This section records the band gap, electron affinity and ionisation energy calculated for 9 films that contain oxygen. All values came from PBEsol calculations carried out in CP2K. These calculations were based on structures that had earlier been relaxed with r2SCAN.

```
crystal           crystal structure    film  band gap (eV)  electron affinity (eV)  ionisation energy (eV)
BaO2(001)                    I4/mmm  10.1 Å           2.22                   2.189                    4.41
CsO(010)                       Immm  12.7 Å           0.82                   1.069                    1.89
TiO2(11-20)                  P6_222   6.7 Å           2.74                   4.135                    6.88
In2O3(0001)                    R-3c   4.8 Å           1.14                   4.482                    5.63
Na3In2CoO6(010)                C2/m   9.4 Å           0.49                   3.261                    3.75
NbVO5(010)                       Cm   5.6 Å           1.70                   5.007                    6.71
AlInCu2O4(10-10)              P-3m1   8.0 Å           0.24                   4.645                    4.88
MgBi2O6(100)               P4_2/mnm   4.9 Å           0.72                   7.085                    7.80
LiHC2O2(010)                    P-1   9.4 Å           2.98                   3.298                    6.27
```

No crystal in the table exceeded MgBi2O6(100) in electron affinity (7.085 eV), and none fell below CsO(010) (1.069 eV). The ionisation energy and the electron affinity generally rose together: a higher ionisation energy mostly went with a larger electron affinity. This tendency did not hold for TiO2(11-20) and AlInCu2O4(10-10). Although TiO2(11-20) had the higher ionisation energy (6.88 eV against 4.88 eV), its electron affinity of 4.135 eV was smaller than the 4.645 eV of AlInCu2O4(10-10).